A table of formation energies for crystals that contain niobium

Calculated formation energies for 11 crystals that contain niobium are tabulated here. Method: PBE, program: Quantum ESPRESSO. A note on the mass column. No calculation is needed for it. It comes from the chemical formula alone.

```
crystal    structure  formation energy (eV/atom)  mean atomic mass (u)
TiNbO4          P2_1                      -2.678                    34
NbMn2MoO8         Pm                      -1.994                    36
NbBiO5            Cc                      -1.650                    55
Zr5NbN6         C2/m                      -1.636                    53
TiNbN2         Fd-3m                      -1.381                    42
TiNb4N5       I4/mmm                      -1.158                    49
Hf7NbC4          R3m                      -0.685                   116
NbAsP           C2/m                      -0.613                    66
Nb4AlTe8       F-43m                      -0.434                   109
TaNb3P4         P3m1                      -0.191                    73
TaNbBi2           C2                       0.437                   173
```

In this set, TaNbBi2 has the highest formation energy: 0.437 eV/atom. TiNbO4 lies at the other end, with -2.678 eV/atom. A rough rule holds in this set. A higher formation energy tends to come with a higher mean atomic mass. Treat it as a tendency only. The trend does not hold for every pair. Compare TiNbN2 with NbBiO5. The formation energy of TiNbN2 is -1.381 eV/atom, that of NbBiO5 is -1.650 eV/atom. But the mean atomic mass of TiNbN2 is lower, at 42 u against 55 u. Compare two groups. Group one: the 3 crystals that contain oxygen, with a mean formation energy of -2.107 eV/atom. Group two: the rest, with -0.708 eV/atom.